The table covers 16 crystals of three elements. Its columns give the densities of states near the Fermi level, as calculated with r2SCAN in GPAW. Before the calculations, all structures were relaxed with PBEsol. The mean atomic mass comes from the formula alone, not from the calculations.

| crystal | structure | mean atomic mass (u) | DOS within 0.2 eV of the Fermi level (states/eV per atom) |
|---|---|---|---|
| Hg2TeS | R3m | 140.2 | 0.0 |
| Sc3InC | Pm-3m | 52.3 | 0.1 |
| NbVGa6 | C2/m | 70.3 | 0.2 |
| InAuSe2 | P3m1 | 117.4 | 0.2 |
| AgMoO3 | cubic perovskite | 50.4 | 0.2 |
| Ga3SbN4 | P-43m | 48.4 | 0.2 |
| PtTeSe | P2_1/m | 133.9 | 0.3 |
| In3CuAu2 | P3m1 | 133.7 | 0.3 |
| WSiC2 | R3m | 59.0 | 0.4 |
| In8CdAu | C222 | 122.8 | 0.4 |
| NbMo3N4 | P-3m1 | 54.6 | 0.4 |
| Ti3AlC | Pm-3m | 36.5 | 0.5 |
| ZrRuAs | P-62m | 89.1 | 0.6 |
| La2MgPb | P6_3/mmc | 127.3 | 0.7 |
| TiAlPd2 | Heusler | 71.9 | 0.8 |
| Co2IN | P-4m2 | 64.7 | 1.0 |

Among these crystals, the density of states near the Fermi level is highest for Co2IN and lowest for Hg2TeS. The values are 1.0 states/eV per atom and 0.0 states/eV per atom. No clear link between the mean atomic mass and the density of states near the Fermi level appears in these data.